Using UPET at the PET-OMAD-S level, we obtain the defect formation energy and maximum shift of a host atom for 11 copper interstitials. The table below summarizes them.

```
crystal	crystal structure	defect	defect formation energy (eV)	max. shift of a host atom (Å)
Cu6SnO8	Fm-3m	Cu interstitial, cell of 31 atoms	2.1	0.08
Si3Ge3N8	P-6	Cu interstitial, cell of 29 atoms	1.7	0.26
Si5Ge3	Amm2	Cu interstitial, +1% biaxial strain in the (100) plane, cell of 33 atoms	1.4	0.13
SiGe2	I-4m2	Cu interstitial, cell of 31 atoms	1.4	0.04
SiGe9	R3m	Cu interstitial, cell of 41 atoms	1.4	0.09
Si2Sn	C2/m	Cu interstitial, cell of 37 atoms	1.2	0.14
Al4Ga3P7	R3m	Cu interstitial, cell of 43 atoms	0.9	0.12
GaBi	zinc blende	Cu interstitial, cell of 33 atoms	0.9	0.12
ZnCdHg2S4	Amm2	Cu interstitial, cell of 33 atoms	0.8	0.98
Si7C	P-43m	Cu interstitial, cell of 33 atoms	0.7	0.09
Al3P2N	C222	Cu interstitial, cell of 25 atoms	0.5	0.07
```

The defect formation energy does not follow the maximum shift of a host atom in any evident way here. The maximum shift of a host atom spans a range from 0.04 Å for the Cu interstitial in SiGe2 to 0.98 Å for the Cu interstitial in ZnCdHg2S4. Throughout, the defects are neutral, and the pure elements serve as the reference for the atoms that are exchanged.